## Crystals that contain aluminium and their calculated lattice thermal conductivity at 300 K and minimum direct gap

The table below lists the lattice thermal conductivity at 300 K and minimum direct gap of 7 crystals that contain aluminium, as calculated with r2SCAN in the unnamed code.

```json
[
  {"crystal": "Al2O3 (C2/m)", "lattice thermal conductivity at 300 K (W/(m K))": 38.04, "minimum direct gap (eV)": 5.856},
  {"crystal": "Al2O3 (R-3c)", "lattice thermal conductivity at 300 K (W/(m K))": 35.96, "minimum direct gap (eV)": 7.137},
  {"crystal": "Al2O3 (Cmc2_1)", "lattice thermal conductivity at 300 K (W/(m K))": 32.87, "minimum direct gap (eV)": 4.968},
  {"crystal": "LiAlO2 (P4_12_12)", "lattice thermal conductivity at 300 K (W/(m K))": 18.98, "minimum direct gap (eV)": 5.498},
  {"crystal": "AlIn2As3 (Imm2)", "lattice thermal conductivity at 300 K (W/(m K))": 18.59, "minimum direct gap (eV)": 0.809},
  {"crystal": "AlIn2Sb3 (Imm2)", "lattice thermal conductivity at 300 K (W/(m K))": 13.63, "minimum direct gap (eV)": 0.633},
  {"crystal": "NaAlO2 (P4_12_12)", "lattice thermal conductivity at 300 K (W/(m K))": 5.08, "minimum direct gap (eV)": 4.420}
]
```

Among all entries, Al2O3 (C2/m) shows the highest lattice thermal conductivity at 300 K and NaAlO2 the lowest lattice thermal conductivity at 300 K, with values of 38.04 W/(m K) and 5.08 W/(m K) respectively. The two properties tend to move together: where the lattice thermal conductivity at 300 K is higher, the minimum direct gap is usually larger too. A counterexample appears with Al2O3 (C2/m) and Al2O3 (R-3c): with 38.04 W/(m K) against 35.96 W/(m K), Al2O3 (C2/m) has the higher lattice thermal conductivity at 300 K, and still its minimum direct gap is smaller, at 5.856 eV compared with 7.137 eV.